Calculated band gaps for 9 crystals that contain phosphorus are tabulated here. Method: B3LYP, program: the unnamed code. Geometries come from an earlier relaxation with PBE. Unlike the other columns, the mean atomic mass needs no calculation: the formula fixes it.

| crystal | structure | band gap (eV) | mean atomic mass (u) |
|---|---|---|---|
| Al3In3Sb2AsP3 | P31m | 0.8 | 69.73 |
| In5AsP4 | R3m | 1.0 | 77.29 |
| Ga2In3As2P3 | Cm | 1.1 | 72.67 |
| CoP2 | P2_1/c | 1.4 | 40.29 |
| AlGa2In2As2P3 | Cm | 1.7 | 63.88 |
| Ga5AsP4 | R3m | 2.2 | 54.74 |
| Al2AsP | P-4m2 | 2.6 | 39.96 |
| Al5AsP4 | R3m | 2.7 | 33.37 |
| Al3Ga2As2P3 | Cm | 2.8 | 46.32 |

The mean atomic mass tends to fall as the band gap rises, with some exceptions. Not every pair follows this. For Ga5AsP4 the band gap is 2.2 eV, for CoP2 it is 1.4 eV, yet the mean atomic mass of Ga5AsP4, at 54.74 u, is higher than the 40.29 u of CoP2. Replacing one element by the next one down its group lowers the band gap at every step: Al5AsP4 2.7 eV, Ga5AsP4 2.2 eV, In5AsP4 1.0 eV.